## Computed band gaps of selected crystals that contain selenium

We calculated the band gaps of 8 crystals that contain selenium with HSE06+D3(BJ) in VASP, and the table summarizes the results. Structural relaxation was done beforehand with r2SCAN+D3(BJ). The mean atomic mass in the table is not a result of the calculations. It follows directly from the formula.

| crystal | structure | band gap (eV) | mean atomic mass (u) |
|---|---|---|---|
| SnSeS | Pc | 2.33 | 76.6 |
| AlSe | P6_3mc | 1.87 | 53.0 |
| Al3InSe4 | Cm | 1.86 | 64.0 |
| AlIn7Se8 | Cm | 1.36 | 91.4 |
| In2TeSe | R3m | 0.79 | 109.1 |
| TiTeSe2 | Pm | 0.00 | 83.4 |
| VPt2Te3Se3 | P3m1 | 0.00 | 117.9 |
| TiTeSe | P2_1/m | 0.00 | 84.8 |

The mean atomic mass and the band gap tend to move in opposite directions here: a higher mean atomic mass usually comes with a smaller band gap. The trend does not hold for AlIn7Se8 and TiTeSe2. The mean atomic mass is 91.4 u for AlIn7Se8 and 83.4 u for TiTeSe2, while the band gap is 1.36 eV and 0.00 eV respectively, so the band gap of AlIn7Se8 is larger. Averaged over the 4 crystals that contain tellurium, the band gap is 0.20 eV. For the remaining crystals the mean is 1.85 eV.